# Surface energy and mean nearest-neighbour distance across films with (100) faces

The table lists the surface energy and mean nearest-neighbour distance of 12 films with (100) faces, calculated with PBEsol in Quantum ESPRESSO.

| crystal | crystal structure | film | surface energy (J/m²) | mean nearest-neighbour distance (Å) |
|---|---|---|---|---|
| TiAl3(100) | I4/mmm | 7.6 Å | 2.002 | 2.70 |
| Cs2NbCuSe4(100) | Fddd | 4.3 Å | 0.867 | 2.65 |
| Al2Ru(100) | I4/mmm | 15.6 Å | 2.711 | 2.56 |
| Mn2CrSe3(100) | Immm | 7.4 Å | 0.808 | 2.53 |
| HfSiS(100) | P4/nmm | 7.0 Å | 1.694 | 2.50 |
| PtSi(100) | Pnma | 11.2 Å | 1.741 | 2.39 |
| Cu2GeSe3(100) | Imm2 | 8.0 Å | 0.356 | 2.35 |
| SrZnNF(100) | P4/nmm | 7.3 Å | 0.642 | 2.15 |
| Li2SnO3(100) | Cmc2_1 | 15.1 Å | 0.595 | 1.92 |
| CaMnO3(100) | Pnma | 7.9 Å | 1.179 | 1.91 |
| ZrBN2Cl(100) | I-4m2 | 5.9 Å | 0.769 | 1.74 |
| BaCO3(100) | C2/m | 6.7 Å | 0.341 | 1.55 |

Al2Ru(100) tops the table in surface energy with 2.711 J/m². BaCO3(100) sits at the bottom with 0.341 J/m². In general, where the mean nearest-neighbour distance is larger, the surface energy is higher too. One exception is Cs2NbCuSe4(100) compared with PtSi(100). Its mean nearest-neighbour distance is larger (2.65 Å against 2.39 Å), while its surface energy is lower (0.867 J/m² against 1.741 J/m²). CaMnO3(100) and Cu2GeSe3(100) form another counterexample. Cu2GeSe3(100) carries the larger mean nearest-neighbour distance of the two, 2.35 Å to 1.91 Å, yet Cu2GeSe3(100) ends up with a lower surface energy, 0.356 J/m² versus 1.179 J/m². The mean nearest-neighbour distance hardly separates Al2Ru(100) (2.56 Å) from Mn2CrSe3(100) (2.53 Å), while the surface energy does: 2.711 J/m² against 0.808 J/m².